Computed with PBEsol (GPAW): lattice parameter a and density for 8 crystals of space group P4/nmm that contain antimony. The mean atomic mass is not a computed result, it follows from the formula.

```
crystal,a (Å),mean atomic mass (u),density (g/cm³)
KCdSb,4.7705,91.09,4.901
NaZnSb,4.3858,70.04,4.907
RbCdSb,4.8435,106.55,5.370
CsCdSb,4.8799,122.36,5.786
ZnSbAsO,3.8735,69.52,6.922
ZrGeSb,3.7816,95.20,7.718
Mn2Sb,3.8629,77.21,8.313
TaSiSb,3.6354,110.27,10.239
```

The density and the lattice parameter a tend to move in opposite directions: higher density, smaller lattice parameter a. Compare CsCdSb and KCdSb: the density of CsCdSb is higher (5.786 g/cm³ against 4.901 g/cm³), while its lattice parameter a is larger (4.8799 Å against 4.7705 Å). In the series KCdSb 4.7705 Å, RbCdSb 4.8435 Å, CsCdSb 4.8799 Å, the lattice parameter a increases with every step down the group.